Point defects in crystals that contain arsenic and their calculated substitution energy and distance to the site's neighbours

All values of substitution energy and distance to the site's neighbours in the table refer to 16 point defects in crystals that contain arsenic and were computed with UPET at the PET-MAD-S 1.6+D3(BJ) level.

| crystal | crystal structure | defect | substitution energy (eV) | mean distance to neighbours (Å) |
|---|---|---|---|---|
| Al2GaAs2P | P3m1 | Ge-doped, cell of 24 atoms | 2.09 | 2.388 |
| Ga4As3P | P-43m | Si-doped, cell of 32 atoms | 1.32 | 2.368 |
| Al3GaSb3As | R3m | Hg-doped, cell of 32 atoms | 0.96 | 2.735 |
| In3AsP2 | Pmm2 | Sb-doped, cell of 24 atoms | 0.60 | 2.750 |
| Al2Ga5As7 | R3m | Zn-doped, cell of 42 atoms | 0.56 | 2.419 |
| In2AsP | P3m1 | Sn-doped, cell of 36 atoms | 0.45 | 2.589 |
| InAs | Pa-3 | Zn-doped, cell of 32 atoms | 0.42 | 2.486 |
| Ga3AgAs2Se2 | P-4m2 | In-doped, cell of 32 atoms | 0.14 | 2.595 |
| SrZn2As2 | P-3m1 | Te-doped, cell of 30 atoms | 0.03 | 2.802 |
| Ga3InAs4 | P-43m | Mg-doped, cell of 32 atoms | -0.11 | 2.526 |
| As2Te3 | C2/m | Ge-doped, cell of 30 atoms | -0.12 | 2.901 |
| Al2Ga3As5 | Cm | P-doped, cell of 30 atoms | -0.16 | 2.379 |
| In6As5P | C222 | Te-doped, cell of 24 atoms | -0.17 | 2.869 |
| AlGaSbAs | P3m1 | Te-doped, −2% biaxial strain in the (0001) plane, cell of 36 atoms | -0.23 | 2.664 |
| MgGeAs2 | I-42d | Si-doped, cell of 32 atoms | -0.28 | 2.355 |
| In6AsP5 | Cm | Se-doped, cell of 24 atoms | -0.42 | 2.714 |

In this set of crystals, knowing the distance to the site's neighbours gives little indication of the substitution energy.